**Calculated defect formation energy and maximum shift of a host atom of point defects in crystals that contain aluminium**

The table lists 12 point defects in crystals that contain aluminium with their defect formation energy and maximum shift of a host atom. All values were calculated with PBEsol in GPAW.

| crystal | crystal structure | defect | defect formation energy (eV) | max. shift of a host atom (Å) |
|---|---|---|---|---|
| Al4As3P | Pmm2 | Al-on-P antisite, −2.4% biaxial strain in the (001) plane, cell of 32 atoms | 4.2 | 0.33 |
| GaAlAs2 | R3m | As vacancy (next to 4 Ga), cell of 31 atoms | 3.0 | 0.47 |
| AlInTeC | R3m | In interstitial, cell of 29 atoms | 2.8 | 0.29 |
| AlIr3 | Cu3Au type | Al vacancy, cell of 31 atoms | 2.6 | 0.04 |
| Al3Ga2InAs6 | Pm | As vacancy (site 5 of 6), cell of 23 atoms | 2.4 | 0.52 |
| Al2Se3 | Cc | Se vacancy (site 3 of 3), cell of 29 atoms | 2.3 | 1.19 |
| AlRh3 | P6_3/mmc | Rh vacancy, cell of 23 atoms | 1.8 | 0.05 |
| Sc2Ta2Al3 | P6/mmm | Ta-on-Al antisite, cell of 28 atoms | 1.6 | 0.04 |
| AlHSe2 | Pnma | H vacancy, cell of 31 atoms | 0.9 | 0.24 |
| Al5Cu | Cmmm | Cu vacancy, cell of 35 atoms | 0.8 | 0.02 |
| Al3Cu | P-3m1 | Al vacancy (next to 12 Al), cell of 35 atoms | 0.8 | 0.04 |
| LiAl | I4_1/amd | Al-on-Li antisite, −0.75% biaxial strain in the (001) plane, cell of 32 atoms | 0.7 | 0.03 |

Of all crystals here, the Al-on-P antisite in Al4As3P has the highest defect formation energy. Its value is 4.2 eV. The lowest defect formation energy belongs to the Al-on-Li antisite in LiAl, with 0.7 eV. Crystals with a higher defect formation energy mostly have a larger maximum shift of a host atom as well. There are exceptions. Among the departures from this tendency is the Al-on-P antisite in Al4As3P. Its defect formation energy of 4.2 eV exceeds the 2.3 eV of the Se vacancy in Al2Se3, whereas its maximum shift of a host atom (0.33 Å) is smaller than the 1.19 Å found for the Se vacancy in Al2Se3. A further case does not fit either. For the Al vacancy in AlIr3 the defect formation energy is 2.6 eV, and for the H vacancy in AlHSe2 it is 0.9 eV. The defect formation energy of the Al vacancy in AlIr3 is therefore higher. Its maximum shift of a host atom, however, is smaller: 0.04 Å for the Al vacancy in AlIr3 and 0.24 Å for the H vacancy in AlHSe2. Of the crystals here, 3 contain arsenic. For them the mean defect formation energy is 3.2 eV, against 1.6 eV for the others.